The bulk modulus, maximum zone-centre phonon frequency without LO shift, minimum optical phonon frequency and Young's modulus of 11 crystals of space group Pm are listed below. They were computed with UPET 0.3.1, using PET-OMat-S.

| crystal | bulk modulus (GPa) | max. phonon at Γ, no LO shift (cm⁻¹) | min. optical phonon at Γ (cm⁻¹) | Young's modulus (GPa) |
|---|---|---|---|---|
| CoNiPdPt | 166 | 237.2 | 80 | 218.3 |
| ZrNi2PdSi4 | 137 | 438.9 | 81 | 136.6 |
| Co2NiPdGe4 | 139 | 286.1 | 93 | 142.8 |
| FePd3B4 | 195 | 895.2 | 94 | 176.6 |
| Co2Ni2SiGe | 191 | 386.9 | 106 | 196.3 |
| Co6Pd2Si7Ge | 172 | 426.7 | 112 | 197.4 |
| MnNiB2P2 | 153 | 697.0 | 115 | 216.5 |
| Ti2VNiSi4 | 147 | 458.0 | 122 | 151.4 |
| Zr3MoSi4 | 152 | 397.5 | 139 | 228.9 |
| FeCo2PdB4 | 265 | 731.3 | 146 | 280.2 |
| Sc5Al3N8 | 207 | 707.9 | 146 | 346.9 |

Crystals with a higher Young's modulus mostly have a higher minimum optical phonon frequency as well. There are exceptions. The tendency fails for CoNiPdPt and Ti2VNiSi4. Of the two, CoNiPdPt has the higher Young's modulus, with 218.3 GPa against 151.4 GPa. But the minimum optical phonon frequency of CoNiPdPt is lower: 80 cm⁻¹ against 122 cm⁻¹. The 6 crystals that contain nickel have a mean minimum optical phonon frequency of 100 cm⁻¹. For the others, the mean is 127 cm⁻¹. The Young's modulus is almost equal for CoNiPdPt (218.3 GPa) and MnNiB2P2 (216.5 GPa). The minimum optical phonon frequency, however, is 80 cm⁻¹ for CoNiPdPt and 115 cm⁻¹ for MnNiB2P2.